The band gap, Debye temperature and elastic constant C13 given here for 9 crystals that contain oxygen came from PBEsol calculations run in the unnamed code. Mean atomic masses were taken from the formulas, not from the calculations.

```json
[
  {"crystal": "ScGa2InO6", "structure": "P-3m1", "band gap (eV)": 2.13, "mean atomic mass (u)": 39.5, "elastic Debye temperature (K)": 554, "C13 (GPa)": 138.91},
  {"crystal": "YGa2InO6", "structure": "P-3m1", "band gap (eV)": 1.91, "mean atomic mass (u)": 43.9, "elastic Debye temperature (K)": 509, "C13 (GPa)": 142.14},
  {"crystal": "InIrO4", "structure": "I4_1md", "band gap (eV)": 0.00, "mean atomic mass (u)": 61.8, "elastic Debye temperature (K)": 381, "C13 (GPa)": 160.71},
  {"crystal": "La2ReO5", "structure": "P4/n", "band gap (eV)": 0.80, "mean atomic mass (u)": 68.0, "elastic Debye temperature (K)": 370, "C13 (GPa)": 89.33},
  {"crystal": "CuPdO2", "structure": "R-3m", "band gap (eV)": 0.00, "mean atomic mass (u)": 50.5, "elastic Debye temperature (K)": 376, "C13 (GPa)": 149.57},
  {"crystal": "TiO2", "structure": "rutile", "band gap (eV)": 1.87, "mean atomic mass (u)": 26.6, "elastic Debye temperature (K)": 780, "C13 (GPa)": 162.12},
  {"crystal": "Ba2TiRuO6", "structure": "P4/mmm", "band gap (eV)": 0.00, "mean atomic mass (u)": 52.0, "elastic Debye temperature (K)": 552, "C13 (GPa)": 109.40},
  {"crystal": "Ca4As2O", "structure": "I4/mmm", "band gap (eV)": 1.10, "mean atomic mass (u)": 46.6, "elastic Debye temperature (K)": 416, "C13 (GPa)": 30.02},
  {"crystal": "ZnGaIn3CdO8", "structure": "R3m", "band gap (eV)": 1.19, "mean atomic mass (u)": 51.4, "elastic Debye temperature (K)": 404, "C13 (GPa)": 101.63}
]
```

A higher Debye temperature tended to go with a lower mean atomic mass in this table. Ba2TiRuO6 and CuPdO2 did not fit this. The Debye temperature of Ba2TiRuO6 was higher (552 K against 376 K), but its mean atomic mass, 52.0 u, was higher than the 50.5 u of CuPdO2. At the two ends of the range of Debye temperature stood TiO2 with 780 K and La2ReO5 with 370 K. A close match in Debye temperature (370 K for La2ReO5, 376 K for CuPdO2) did not carry over to the mean atomic mass, which was 68.0 u and 50.5 u respectively.